Using UPET and PET-OMAD-S, we calculated the shear modulus, lattice parameter c and volume per atom for 9 crystals of the NiAs type that contain tellurium, and the table shows the results. The average atomic mass comes from the chemical formula rather than from the calculations.

```
crystal,shear modulus (GPa),c (Å),volume per atom (Å³),mean atomic mass (u)
HgTe,5.2,7.42,27.535,164
SnTe,12.0,7.66,31.593,123
CdTe,7.0,6.94,27.404,120
PdTe,24.1,5.60,21.138,117
RhTe,36.7,5.60,19.689,115
YTe,28.6,7.73,28.250,108
GeTe,27.0,7.12,26.155,100
NiTe,36.4,5.19,17.905,93
ScTe,26.0,6.95,24.540,86
```

No crystal in the table exceeds the shear modulus of RhTe, at 36.7 GPa, and none falls below that of HgTe, at 5.2 GPa. The mean atomic mass generally moves against the shear modulus. Crystals with a higher shear modulus mostly show a lower mean atomic mass, even if not all of them do. The trend does not hold for RhTe and ScTe. With 36.7 GPa against 26.0 GPa, RhTe is the one whose shear modulus is higher, but its mean atomic mass is higher (115 u against 86 u).